Computed surface energy and mean nearest-neighbour distance of films that contain phosphorus

Below are 17 films that contain phosphorus with their surface energy and mean nearest-neighbour distance. All values are calculated: PET-MAD-S 1.6, run in UPET 0.3.1.

```
crystal            crystal structure    film  surface energy (J/m²)  mean nearest-neighbour distance (Å)
Al2AsP(11-20)                   P3m1   7.9 Å                    0.8                                 2.35
K4BeAsP(11-20)                   R3m   8.5 Å                    0.4                                 2.68
ZrRuP(010)                      Pnma   3.9 Å                    2.3                                 2.46
AlGa4InAs2P4(010)                 Cm  17.8 Å                    0.8                                 2.38
AlB3PN3(010)                      Cm   7.0 Å                    1.1                                 1.54
Ca2PI(11-20)                    R-3m  12.9 Å                    0.8                                 2.91
GaP(110)                 zinc blende   3.8 Å                    0.7                                 2.29
AlGaSbP(11-20)                  P3m1  12.3 Å                    0.4                                 2.43
Ca4AsPI2(010)                   C2/m   6.5 Å                    0.8                                 2.89
In3AsPN(11-20)                  P3m1   6.0 Å                    0.6                                 2.34
NbP(11-20)                   WC type  11.6 Å                    2.5                                 2.51
NbPSe(100)                      Immm   5.1 Å                    1.2                                 2.43
Al3Ga2As2P3(100)                Imm2   7.9 Å                    0.9                                 2.36
Al2Ga3P5(11-20)                  R3m   7.8 Å                    0.9                                 2.33
TaNbP4(010)                       Cm   4.9 Å                    2.1                                 2.35
BaLi4P2(110)                I4_1/amd   4.9 Å                    0.8                                 2.47
Ga2In3As2P3(010)                Imm2   6.1 Å                    0.7                                 2.48
```

The mean nearest-neighbour distance ranges from 1.54 Å for AlB3PN3(010) to 2.91 Å for Ca2PI(11-20). The surface energy and the mean nearest-neighbour distance show no clear connection here.